Calculations with LDA in Quantum ESPRESSO 7.5 supplied the minimum direct gaps shown below for 6 crystals of space group R32 that contain oxygen. The geometries were taken from an earlier relaxation with PBE. Unlike the other columns, the mean atomic mass comes from the formula rather than from the calculations.

```
crystal,minimum direct gap (eV),mean atomic mass (u)
CO2,5.995,14.67
TiO2,3.702,26.62
GeO2,3.040,34.88
LaYAl2O6,4.542,37.78
LaYGa2O6,3.447,46.33
SnO2,1.921,50.24
```

As a rule, though not without exceptions, the crystals whose mean atomic mass is higher have the smaller minimum direct gap. One exception is LaYAl2O6: its mean atomic mass of 37.78 u is higher than the 26.62 u of TiO2, but its minimum direct gap, 4.542 eV, is larger than that of TiO2, 3.702 eV. Of the crystals listed, CO2 has the largest minimum direct gap, at 5.995 eV, and SnO2 the smallest, at 1.921 eV.